The table below lists the change in volume per atom and distance to the site's neighbours of 7 point defects in crystals that contain tellurium, all calculated with revTPSS in VASP 6.6.1.

```json
[
  {"crystal": "ZnHgTeS", "crystal structure": "P3m1", "defect": "Ag-doped, cell of 32 atoms", "change in volume (%)": -1.1, "mean distance to neighbours (Å)": 2.52},
  {"crystal": "Ni5Te8", "crystal structure": "P-3m1", "defect": "Zn-doped, cell of 26 atoms", "change in volume (%)": 0.8, "mean distance to neighbours (Å)": 2.71},
  {"crystal": "ScTe", "crystal structure": "P6_3/mmc", "defect": "25% W", "change in volume (%)": -3.0, "mean distance to neighbours (Å)": 2.75},
  {"crystal": "MnTe2", "crystal structure": "Pa-3", "defect": "12.5% Bi", "change in volume (%)": 2.1, "mean distance to neighbours (Å)": 2.85},
  {"crystal": "GaInTe2", "crystal structure": "R-3m", "defect": "Hg-doped, cell of 28 atoms", "change in volume (%)": 0.8, "mean distance to neighbours (Å)": 3.05},
  {"crystal": "SnPbTeSe", "crystal structure": "R3m", "defect": "25% Cl", "change in volume (%)": 0.7, "mean distance to neighbours (Å)": 3.09},
  {"crystal": "GeSn2Te2Se", "crystal structure": "P3m1", "defect": "25% In", "change in volume (%)": -1.8, "mean distance to neighbours (Å)": 3.10}
]
```

No crystal in the table exceeds GeSn2Te2Se with 25% In in distance to the site's neighbours (3.10 Å), and none falls below Ag-doped ZnHgTeS (2.52 Å). In this table the change in volume per atom and the distance to the site's neighbours show no clear relation to each other.